What follows is a table of 9 point defects in crystals that contain indium. The outward shift of the neighbours, maximum shift of a host atom and defect formation energy given for each were calculated in SevenNet with SevenNet-0.

| crystal | crystal structure | defect | mean outward shift of neighbours (Å) | max. shift of a host atom (Å) | defect formation energy (eV) |
|---|---|---|---|---|---|
| InAgS2 | I-42d | In-on-Ag antisite, cell of 32 atoms | 0.0 | 0.11 | -0.2 |
| Ca2In8Ag | P4/mmm | In vacancy (site 1 of 3), cell of 32 atoms | 0.0 | 0.10 | 0.6 |
| AlGaInSb3 | Imm2 | Sb-on-In antisite, +2% biaxial strain in the (100) plane, cell of 30 atoms | 0.1 | 0.08 | 0.7 |
| GaInO3 | R3c | In-on-Ga antisite, cell of 40 atoms | 0.1 | 0.15 | 0.8 |
| InCuSeS | R3m | S vacancy, cell of 27 atoms | 0.3 | 1.12 | 1.2 |
| In2SbAs | P3m1 | As vacancy, cell of 35 atoms | -0.4 | 1.70 | 1.3 |
| AlInO3 | R32 | In-on-Al antisite, cell of 40 atoms | 0.2 | 0.23 | 3.7 |
| ScInCu2O4 | P-3m1 | O vacancy (site 1 of 2), cell of 31 atoms | -0.3 | 0.27 | 4.2 |
| Al3InO6 | R3 | O vacancy (4-fold site), cell of 39 atoms | 0.0 | 0.55 | 4.9 |

As a broad tendency, the crystals with the larger maximum shift of a host atom are also those with the higher defect formation energy, but the tendency admits exceptions. Exceptions exist, and the In-on-Ag antisite in InAgS2 and the Sb-on-In antisite in AlGaInSb3 provide one. Although the In-on-Ag antisite in InAgS2 has the larger maximum shift of a host atom of the two, 0.11 Å against 0.08 Å, its defect formation energy of -0.2 eV is lower than that of the Sb-on-In antisite in AlGaInSb3, 0.7 eV. The defect formation energy spans a range from -0.2 eV for the In-on-Ag antisite in InAgS2 up to 4.9 eV for the O vacancy in Al3InO6.

The defects are neutral, and their energies are for atoms exchanged with the pure elements.